# Mean nearest-neighbour distance and density for a set of crystals of four elements

Below are mean nearest-neighbour distance and density of 14 crystals of four elements. They come from PET-MAD-S 1.6 calculations run in UPET 0.3.1. The mean atomic mass comes directly from the formula, not from the calculations.

```
crystal	structure	mean nearest-neighbour distance (Å)	density (g/cm³)	mean atomic mass (u)
VW2Si3Ge3	Cm	2.5880	9.6	80.09
Re3MoTe4S4	R3m	2.4920	8.3	107.77
TiInCN	R3m	2.2079	6.8	47.18
SnBi2Te2S2	I-4m2	2.9063	6.8	122.28
HfNbSi2C4	P3m1	1.9509	6.1	46.95
Cd3HgTe3S	R3m	2.6854	6.0	119.08
AlInSn4P2	P-6m2	2.8250	5.8	84.82
Al2In4As3N3	Cm	2.1716	5.6	65.00
Ge4Sb2IBr	Cm	2.8383	5.5	92.61
AlGaIn2Sb4	P3m1	2.7232	5.3	101.67
Al2Ga5InAs8	Cm	2.4639	4.9	69.80
RbKCu6S4	Cm	2.4351	4.8	52.84
Sc2SiGeO7	Cm	1.7474	3.8	27.51
CaZnAsI	Pmm2	2.6672	3.7	76.82
```

- For the mean nearest-neighbour distance, Sc2SiGeO7 marks the low end of the table and SnBi2Te2S2 the high end.
- Sorting by the mean nearest-neighbour distance roughly sorts the crystals by the mean atomic mass as well, in the same direction.
- The tendency does not hold for AlInSn4P2 and Re3MoTe4S4. AlInSn4P2 has a larger mean nearest-neighbour distance (2.8250 Å vs. 2.4920 Å). Its mean atomic mass is nonetheless lower (84.82 u vs. 107.77 u).